For 12 crystals that contain tantalum we computed the density and mean nearest-neighbour distance with LDA in SIESTA, and the results are collected in the table. The mean atomic mass in the table is not a result of the calculations but follows directly from the formula.

```json
[
  {"crystal": "TaWSiC (R3m)", "density (g/cm³)": 12.81, "mean atomic mass (u)": 101, "mean nearest-neighbour distance (Å)": 2.2528},
  {"crystal": "Cs3TaNb2O9 (P4mm)", "density (g/cm³)": 5.97, "mean atomic mass (u)": 61, "mean nearest-neighbour distance (Å)": 2.0878},
  {"crystal": "TiTaSi3Ge (C2)", "density (g/cm³)": 7.53, "mean atomic mass (u)": 64, "mean nearest-neighbour distance (Å)": 2.5361},
  {"crystal": "TaW7 (P-4m2)", "density (g/cm³)": 19.21, "mean atomic mass (u)": 183, "mean nearest-neighbour distance (Å)": 2.5832},
  {"crystal": "TaW (Amm2)", "density (g/cm³)": 18.70, "mean atomic mass (u)": 182, "mean nearest-neighbour distance (Å)": 2.7159},
  {"crystal": "TaCoNiRu (Pmmm)", "density (g/cm³)": 13.45, "mean atomic mass (u)": 100, "mean nearest-neighbour distance (Å)": 2.5838},
  {"crystal": "TaAlO4 (C2/m)", "density (g/cm³)": 6.55, "mean atomic mass (u)": 45, "mean nearest-neighbour distance (Å)": 1.8516},
  {"crystal": "TaNb2V3N6 (P31m)", "density (g/cm³)": 7.30, "mean atomic mass (u)": 50, "mean nearest-neighbour distance (Å)": 1.8874},
  {"crystal": "TaMoS4 (Cm)", "density (g/cm³)": 6.55, "mean atomic mass (u)": 68, "mean nearest-neighbour distance (Å)": 2.4059},
  {"crystal": "TaW (P4/mmm)", "density (g/cm³)": 18.70, "mean atomic mass (u)": 182, "mean nearest-neighbour distance (Å)": 2.7496},
  {"crystal": "TaPtAs2I2 (Pm)", "density (g/cm³)": 8.86, "mean atomic mass (u)": 130, "mean nearest-neighbour distance (Å)": 2.6160},
  {"crystal": "TiTaNbN3 (C2/c)", "density (g/cm³)": 10.09, "mean atomic mass (u)": 61, "mean nearest-neighbour distance (Å)": 2.1154}
]
```

Sorted from the largest mean nearest-neighbour distance to the smallest mean nearest-neighbour distance, the list starts with TaW (P4/mmm) at 2.7496 Å and ends with TaAlO4 at 1.8516 Å. Crystals with a higher mean atomic mass tend to have a larger mean nearest-neighbour distance as well, though this is not a strict rule. An example that breaks the trend is TaWSiC, which has a higher mean atomic mass than TiTaSi3Ge (101 u and 64 u) but a mean nearest-neighbour distance that is smaller (2.2528 Å and 2.5361 Å).